Results for point defects in crystals that contain silicon: distance to the site's neighbours and maximum gap near the Fermi level

The table lists distance to the site's neighbours and maximum gap near the Fermi level for 9 point defects in crystals that contain silicon. All values were calculated with HSE06 in the unnamed plane-wave code.

| crystal | crystal structure | defect | mean distance to neighbours (Å) | max. gap near the Fermi level (eV) |
|---|---|---|---|---|
| SiO2 | I-42d | 6.25% Li | 1.8316 | 4.501 |
| Mg2SiO4 | P-3m1 | Ga-doped, cell of 42 atoms | 1.8411 | 5.405 |
| Si3N4 | P6_3/m | 16.7% Pb | 2.0526 | 3.119 |
| SiC | R3m | 12.5% O | 2.1232 | 0.877 |
| SiB3 | Imma | Sn-doped, cell of 32 atoms | 2.1701 | 1.672 |
| Si | Cmcm | Fe-doped, cell of 36 atoms | 2.2779 | 0.807 |
| Si6Ge3Sn | Imm2 | Ga-doped, cell of 30 atoms | 2.4226 | 0.427 |
| BaCuSi2P3 | P2_1/m | Pb-doped, cell of 28 atoms | 2.6119 | 1.081 |
| CdSiP2 | I-42d | Pb-doped, cell of 40 atoms | 2.7978 | 0.815 |

For Pb-doped CdSiP2 the distance to the site's neighbours is 2.7978 Å, the largest value here. For SiO2 with 6.25% Li it is 1.8316 Å, the smallest value. A larger distance to the site's neighbours tends to go with a smaller maximum gap near the Fermi level. This is a tendency, not a strict rule. Pb-doped BaCuSi2P3 and Fe-doped Si go against this tendency. Pb-doped BaCuSi2P3 has the larger distance to the site's neighbours of the two (2.6119 Å against 2.2779 Å). Yet its maximum gap near the Fermi level is larger: 1.081 eV against 0.807 eV.